## Elastic constant C11, elastic constant C44, lattice parameter a and formation energy computed for a set of crystals with the Heusler structure that contain tin

The table lists the elastic constant C11, elastic constant C44, lattice parameter a and formation energy of 8 crystals with the Heusler structure that contain tin, calculated with PET-OMAD-S in UPET.

```
crystal,C11 (GPa),C44 (GPa),a (Å),formation energy (eV/atom)
Li2AgSn,50.6,46.7,6.40,-0.320
YCu2Sn,126.0,40.5,6.54,-0.410
MgInSn2,33.4,11.1,7.35,-0.020
LiPd2Sn,116.2,56.8,6.25,-0.669
ScInSn2,6.9,8.7,7.33,-0.109
YPd2Sn,142.7,32.7,6.69,-0.905
LuPd2Sn,142.8,47.1,6.62,-0.895
LuRu2Sn,275.3,71.8,6.46,-0.412
```

Of all entries, the formation energy of MgInSn2 was highest (-0.020 eV/atom), and that of YPd2Sn was lowest (-0.905 eV/atom). As a tendency, the formation energy was lower for crystals with a higher elastic constant C11. Against this tendency, the formation energy of LuRu2Sn (-0.412 eV/atom) was higher than that of YPd2Sn (-0.905 eV/atom), even though its elastic constant C11 was higher (275.3 GPa against 142.7 GPa). Of the entries, 3 contain palladium. Their mean formation energy was -0.823 eV/atom, compared with -0.254 eV/atom for the others.